Refractive indices for crystals that contain nitrogen

I calculated the refractive indices for 6 crystals that contain nitrogen with LDA, using VASP, and list the results below. Structural relaxation was done separately, with PBE, before these runs. The mean atomic mass is not a calculated result but follows directly from the formula.

| crystal | long-wavelength refractive index | mean atomic mass (u) |
|---|---|---|
| AlN (wurtzite) | 2.13 | 20.49 |
| GaAlN2 (P3m1) | 2.27 | 31.18 |
| ScAlN2 (P3m1) | 2.44 | 24.99 |
| ScAlInN3 (P3m1) | 2.90 | 38.13 |
| YScAlInN4 (Pmm2) | 2.92 | 41.46 |
| YScIn2N4 (Pmm2) | 3.11 | 52.44 |

Where the refractive index is higher, the mean atomic mass tends to be higher too. The tendency does not hold for ScAlN2 and GaAlN2. Although ScAlN2 has the higher refractive index, 2.44 compared with 2.27, its mean atomic mass of 24.99 u is lower than the 31.18 u of GaAlN2. I find a mean refractive index of 2.98 for the 3 crystals that contain indium and of 2.28 for the remainder.